A table of maximum atomic spin moment and gap between filled and empty levels for point defects in crystals that contain oxygen

The table lists the calculated maximum atomic spin moment and gap between filled and empty levels of 8 point defects in crystals that contain oxygen, obtained at the TASK level with VASP 6.6.1. The atomic positions and cells came from an earlier relaxation with PBEsol.

```
crystal   crystal structure                      defect  max. spin moment of an atom (μB)  gap between filled and empty levels (eV)
SrO2                   Cmcm  Sc-doped, cell of 48 atoms                              0.60                                      1.36
Al2O3                  R-3c  Ce-doped, cell of 40 atoms                              0.98                                      1.01
Sc2Ge2O7               C2/m  Bi-doped, cell of 33 atoms                              0.24                                      0.98
GdTaO4                 C2/c  Cl-doped, cell of 24 atoms                              6.76                                      0.04
BaZrO3     cubic perovskite                     8.33% P                              0.35                                      0.00
SrTiO3     cubic perovskite                      25% Gd                              6.59                                      0.00
LaNbO4                 C2/c  Ba-doped, cell of 24 atoms                              0.09                                      0.00
SrSiO3     cubic perovskite  Sc-doped, cell of 40 atoms                              0.80                                      0.00
```

No clear link between the maximum atomic spin moment and the gap between filled and empty levels emerged from these values.